This section looks at 17 crystals of space group P3m1. For each of them, the maximum zone-centre phonon frequency without LO shift and transverse speed of sound were calculated with PBEsol, using VASP.

```
crystal	max. phonon at Γ, no LO shift (cm⁻¹)	transverse speed of sound (km/s)
Hg3SeS2	271.2	1.4
Cd3TeSeS	263.6	1.6
Cd3HgSe2S2	284.1	1.6
ZnCd3TeSe3	218.3	1.7
ZnCdNF	488.6	1.8
ScAlAs2	324.7	1.9
Al3GaIn2Sb6	317.6	2.2
MgZn5Se6	324.4	2.2
TaMoN2	714.2	2.3
LuYO3	524.0	2.5
Mg6TeS5	401.1	2.5
TiAlCu	295.5	3.0
Al3SbAs2	367.5	3.0
Al3CuPt	375.3	3.2
GaB2As2P	662.0	3.7
ZrNb3C2N2	717.3	4.4
Al2PN	641.9	4.5
```

On the whole, the transverse speed of sound tends to be higher where the maximum zone-centre phonon frequency without LO shift is higher. ZnCdNF and TiAlCu go against this tendency. ZnCdNF has the higher maximum zone-centre phonon frequency without LO shift of the two (488.6 cm⁻¹ against 295.5 cm⁻¹), but its transverse speed of sound (1.8 km/s) is lower than that of TiAlCu (3.0 km/s). TaMoN2 and ZrNb3C2N2 are almost equal in maximum zone-centre phonon frequency without LO shift, at 714.2 cm⁻¹ and 717.3 cm⁻¹, yet they differ clearly in transverse speed of sound, which is 2.3 km/s for TaMoN2 and 4.4 km/s for ZrNb3C2N2.